# Calculated band gaps for crystals that contain copper

This brief covers 6 crystals that contain copper. Their band gaps were calculated with LDA, run in VASP. The crystal structures had been relaxed beforehand with r2SCAN. The mean atomic mass is not a calculated result but follows from the formula.

```
crystal              mean atomic mass (u)  band gap (eV)
CuBC4N4 (P-43m)                      17.8          3.338
CuCNO (Cm)                           26.4          2.272
AlCuO2 (R-3m)                        30.6          1.998
Ba2LuCu3O6 (P4/mmm)                  61.4          0.000
Cu7Rh (P-6m2)                        68.5          0.000
TlCuTe2 (I-42d)                     130.8          0.000
```

The mean atomic mass and the band gap broadly run in opposite directions: crystals with a higher mean atomic mass generally have a smaller band gap.